**Crystals of space group P2_1 and their computed band gaps**

For 13 crystals of space group P2_1, we calculated band gaps with LAK as implemented in VASP, and the results are collected below. The crystal structures had been relaxed beforehand, using PBE. Unlike the other columns, the mean atomic mass needs no calculation, since the formula fixes it.

| crystal | mean atomic mass (u) | band gap (eV) |
|---|---|---|
| AlPO4 | 20.3 | 5.7 |
| SiGeO4 | 27.5 | 4.7 |
| ZrTiO4 | 33.8 | 3.1 |
| Al2GaAsN2 | 37.8 | 2.9 |
| Al2GaSbN2 | 45.6 | 1.0 |
| ScTaO4 | 48.3 | 3.8 |
| CoNiSiGe | 54.6 | 0.0 |
| Co2SiGe | 54.6 | 0.0 |
| CoPdSi2 | 55.4 | 0.0 |
| Mn2AlSb | 64.7 | 0.0 |
| Ru2SiGe | 75.7 | 0.3 |
| CoIrSiGe | 88.0 | 0.0 |
| Ru2Sb2TeS | 100.9 | 1.0 |

The 4 crystals that contain oxygen have a mean band gap of 4.3 eV, and the others one of 0.6 eV. There is a clear tendency in the table for a higher mean atomic mass to come with a smaller band gap. Look at Ru2Sb2TeS and CoNiSiGe to see that the rule is not strict: Ru2Sb2TeS has a higher mean atomic mass (100.9 u against 54.6 u), but a larger band gap (1.0 eV against 0.0 eV).

A word of caution: some of these crystals exist only on paper. Calculations of this kind don't show whether all of them can be made.